Volume per atom and shear modulus across crystals that contain phosphorus

Each row holds one of 13 crystals that contain phosphorus, with its volume per atom and shear modulus as calculated by r2SCAN+D3(BJ) in the unnamed code.

| crystal | volume per atom (Å³) | shear modulus (GPa) |
|---|---|---|
| Ta2AsP (Pc) | 16.31 | 123.2 |
| BeSnP2 (I-42d) | 19.56 | 56.2 |
| Ga4AsP3 (Cm) | 20.56 | 56.0 |
| Al4AsP3 (Cm) | 20.84 | 50.1 |
| Al3AsP2 (P3m1) | 21.03 | 49.5 |
| Al3Ga2InP6 (P31m) | 20.95 | 49.1 |
| BeCdSn2P4 (I-4) | 22.20 | 41.6 |
| In4AsP3 (Cm) | 26.05 | 33.0 |
| CdSnP2 (I-42d) | 25.13 | 31.6 |
| AsPTe3 (C2/m) | 27.06 | 23.3 |
| As3PTe6 (Cm) | 27.90 | 20.3 |
| AsP3Te6 (Cm) | 26.97 | 17.4 |
| CdPSe3 (R-3) | 24.75 | 16.3 |

The shear modulus ranges from 16.3 GPa for CdPSe3 to 123.2 GPa for Ta2AsP. A higher shear modulus generally goes with a smaller volume per atom in this table. AsPTe3 breaks the pattern relative to CdPSe3. Its shear modulus is higher (23.3 GPa against 16.3 GPa), while its volume per atom is larger (27.06 Å³ against 24.75 Å³). The series Al4AsP3 50.1 GPa, Ga4AsP3 56.0 GPa, In4AsP3 33.0 GPa, in which one element descends its group, shows no consistent rise or fall in the shear modulus.